### Calculated elastic constant C12, elastic constant C11 and Young's modulus of crystals of space group P3m1 that contain nitrogen

This table contains calculated elastic constant C12, elastic constant C11 and Young's modulus for 12 crystals of space group P3m1 that contain nitrogen. Method: MACE-MPA-0. Program: MACE 0.3.16.

| crystal | C12 (GPa) | C11 (GPa) | Young's modulus (GPa) |
|---|---|---|---|
| MgGePN | 73 | 170.7 | 111.8 |
| AlGaIn6N8 | 97 | 211.0 | 157.7 |
| ZrNbN | 101 | 307.5 | 165.5 |
| YAlInN3 | 135 | 277.7 | 179.6 |
| Zr2Hf2CN3 | 162 | 466.4 | 356.2 |
| HfTiCrN3 | 168 | 396.8 | 300.2 |
| TaV4CN4 | 188 | 457.6 | 285.1 |
| ZrHf2Nb3N6 | 199 | 407.7 | 270.3 |
| ZrTiMo4N6 | 206 | 510.7 | 405.5 |
| Ti2TaWN4 | 222 | 584.4 | 357.1 |
| CrMoN2 | 238 | 564.8 | 444.4 |
| Cr2WMoN4 | 266 | 578.0 | 448.2 |

- The table shows a tendency for the Young's modulus to be higher in crystals whose elastic constant C11 is higher.
- The tendency does not hold in every case. Compare Ti2TaWN4 and CrMoN2: the former has the higher elastic constant C11 (584.4 GPa against 564.8 GPa), but its Young's modulus is lower (357.1 GPa against 444.4 GPa).
- The 3 crystals that contain molybdenum have a mean Young's modulus of 432.7 GPa, the remaining ones a mean of 242.6 GPa.
- Of all entries, Cr2WMoN4 has the highest Young's modulus, 448.2 GPa, and MgGePN the lowest Young's modulus, 111.8 GPa.